Computed mean nearest-neighbour distance and density of crystals of three elements

We calculated mean nearest-neighbour distance and density for 10 crystals of three elements. The method was PBE, and the program was GPAW.

```
crystal            mean nearest-neighbour distance (Å)  density (g/cm³)
Zn4CuRe3 (Im-3m)                                2.6242            13.19
Li4BrCl3 (Pm-3m)                                2.6223             2.46
NiCuRu (I4mm)                                   2.5461            10.01
Al6CuIr (P-6m2)                                 2.5095             5.53
Al4GaAs5 (Imm2)                                 2.4841             3.87
HfNbO4 (I4_1/amd)                               2.1756             8.68
TiMoC (I-4m2)                                   2.0480             6.64
ReW2O9 (Cmmm)                                   1.8923             6.99
Hf3Si3N8 (P-6)                                  1.8429             6.28
Zr3Si3N8 (C2)                                   1.8128             4.62
```

The mean nearest-neighbour distance and the density show no clear relation in this table.